Data memo: change in volume per atom and distance to the site's neighbours of point defects in crystals that contain indium

For each of 9 point defects in crystals that contain indium, the change in volume per atom and distance to the site's neighbours were calculated with PBEsol using VASP and are given in the table below.

```
crystal     crystal structure                      defect  change in volume (%)  mean distance to neighbours (Å)
In4PN3                   Pmm2                    6.25% Hg                  0.57                           2.3295
GaInTe2                I4/mcm  Zn-doped, cell of 32 atoms                 −1.75                           2.6734
Sc3InO6                    Cm                    11.1% Zn                 −0.23                           2.1773
AlGaIn2Sb4              P-4m2  Ti-doped, cell of 32 atoms                  0.61                           2.6914
GaIn2P3                 I-4m2   S-doped, cell of 30 atoms                  0.96                           2.6066
CaIn2Si2                 P4mm                      25% La                  0.90                           3.2499
In2CdO4                spinel  Al-doped, cell of 28 atoms                 −2.36                           1.8658
Sc2AlIn3N6               P3m1  Zr-doped, cell of 36 atoms                  0.45                           2.2299
AlGa2InO6                  R3  Ti-doped, cell of 40 atoms                 −0.77                           2.0592
```

- CaIn2Si2 with 25% La has the largest distance to the site's neighbours in the table, 3.2499 Å, and Al-doped In2CdO4 the smallest, 1.8658 Å.
- As a rule, the distance to the site's neighbours is larger for the crystals whose change in volume per atom is larger.
- Compare Zr-doped Sc2AlIn3N6 and Zn-doped GaInTe2. The change in volume per atom is 0.45 % for Zr-doped Sc2AlIn3N6 and −1.75 % for Zn-doped GaInTe2, and the distance to the site's neighbours is 2.2299 Å for Zr-doped Sc2AlIn3N6 and 2.6734 Å for Zn-doped GaInTe2. The crystal with the larger change in volume per atom thus has the smaller distance to the site's neighbours, against the tendency.
- Mean distance to the site's neighbours: 2.0341 Å for the 3 crystals that contain oxygen, 2.6301 Å for the rest.